Crystals that contain vanadium, calculated minimum optical phonon frequency and shear modulus

We calculated the minimum optical phonon frequency and shear modulus of 9 crystals that contain vanadium with MACE-MPA-0, using MACE 0.3.16. The results are collected in the table.

| crystal | structure | min. optical phonon at Γ (cm⁻¹) | shear modulus (GPa) |
|---|---|---|---|
| VW2Si6 | C2/m | 136.7 | 169.6 |
| VMoTe2 | P-3m1 | -83.8 | 35.7 |
| V2MnFe | P4/mmm | 155.2 | 95.2 |
| TiTa2VC4 | P2/m | 104.5 | 205.9 |
| HfVCN | R3m | 105.5 | 133.0 |
| VMn2BiO7 | Cm | 41.1 | 30.0 |
| Ta2VN3 | P3 | 91.9 | 94.2 |
| VSi3C4 | P3m1 | 126.4 | 103.9 |
| Sr2VAsO6 | P4/mmm | -68.5 | 76.8 |

On the whole, the minimum optical phonon frequency tended to be higher where the shear modulus was higher. Comparing TiTa2VC4 with V2MnFe gave an exception. TiTa2VC4 had a higher shear modulus, 205.9 GPa against 95.2 GPa, and still a minimum optical phonon frequency that was lower, 104.5 cm⁻¹ against 155.2 cm⁻¹. Frequencies listed as negative in the table were imaginary frequencies. Wherever one appeared, the structure was not stable in the form that was calculated.